### Table: work function and density of states near the Fermi level for films with (110) faces

This table holds the work function and density of states near the Fermi level for 9 films with (110) faces. None of it is measured: the numbers were computed with LDA, using GPAW. We did not relax the structures again here. They come from an earlier relaxation with PBEsol.

| crystal | crystal structure | film | work function (eV) | DOS within 0.2 eV of the Fermi level (states/eV per atom) |
|---|---|---|---|---|
| HfTiSi2(110) | Pmc2_1 | 9.0 Å | 3.6 | 0.8 |
| PtIr4(110) | I4/m | 12.9 Å | 5.5 | 1.1 |
| K2AuHg3(110) | – | 9 Å, Au at the surface | 3.4 | 0.4 |
| YCdPt(110) | – | 8 Å, Cd at the surface | 4.1 | 0.6 |
| Ca2CdHg(110) | – | 10 Å, Cd at the surface | 3.4 | 0.8 |
| Li4MgAg2Pb(110) | – | 9 Å, Mg at the surface | 3.8 | 0.4 |
| BeCo2Si(110) | Heusler | 9.4 Å | 5.4 | 0.5 |
| Cu2AuSn3(110) | C2/m | 4.1 Å | 4.5 | 0.5 |
| Li2TlCd(110) | F-43m | 7.1 Å | 4.1 | 0.4 |

Do not look for a trend between the work function and the density of states near the Fermi level here, because the table does not show one.